## Lattice parameter a and formation energy calculated for crystals with the zinc-blende structure

I calculated the lattice parameter a and formation energy of 8 crystals with the zinc-blende structure with PET-OMAD-S, using UPET 0.3.1, and collected the results in the following table.

| crystal | a (Å) | formation energy (eV/atom) |
|---|---|---|
| AlSb | 6.16 | -0.118 |
| PdTe | 5.97 | -0.088 |
| AlAs | 5.68 | -0.431 |
| AlP | 5.47 | -0.569 |
| InP | 5.88 | -0.204 |
| AlN | 4.38 | -1.472 |
| NbP | 5.53 | -0.019 |
| RuSi | 5.25 | 0.368 |

Sorting the crystals by lattice parameter a did not bring them into any recognisable order of formation energy. Going down the group in the series AlN 4.38 Å, AlP 5.47 Å, AlAs 5.68 Å, AlSb 6.16 Å, the lattice parameter a rose each time.